The table below lists the maximum zone-centre phonon frequency without LO shift and formation energy of 9 crystals of space group C2/m. All values were calculated with SevenNet-l3i5 in SevenNet.

| crystal | max. phonon at Γ, no LO shift (cm⁻¹) | formation energy (eV/atom) |
|---|---|---|
| MgHf4Pt | 243.0 | -0.36 |
| CoNi2Rh | 328.0 | 0.07 |
| V2PtP2Br2 | 468.1 | -0.62 |
| Ca5Zn2O7 | 471.6 | -2.45 |
| Sc4In3N7 | 550.1 | -0.98 |
| Ba4Co2P3Cl3 | 637.3 | -1.28 |
| Sr4NbAsO8 | 638.8 | -2.47 |
| GdAlO3 | 758.2 | -3.06 |
| ScBN2 | 1093.9 | -0.81 |

- In general, the formation energy tends to be lower where the maximum zone-centre phonon frequency without LO shift is higher. This is a tendency, not a strict rule.
- An exception to this tendency is formed by ScBN2 and Ca5Zn2O7. The maximum zone-centre phonon frequency without LO shift of ScBN2 is higher (1093.9 cm⁻¹ against 471.6 cm⁻¹), yet its formation energy (-0.81 eV/atom) is higher than that of Ca5Zn2O7 (-2.45 eV/atom).
- The 3 crystals that contain oxygen have a mean formation energy of -2.66 eV/atom. For the others, a mean of -0.66 eV/atom is found.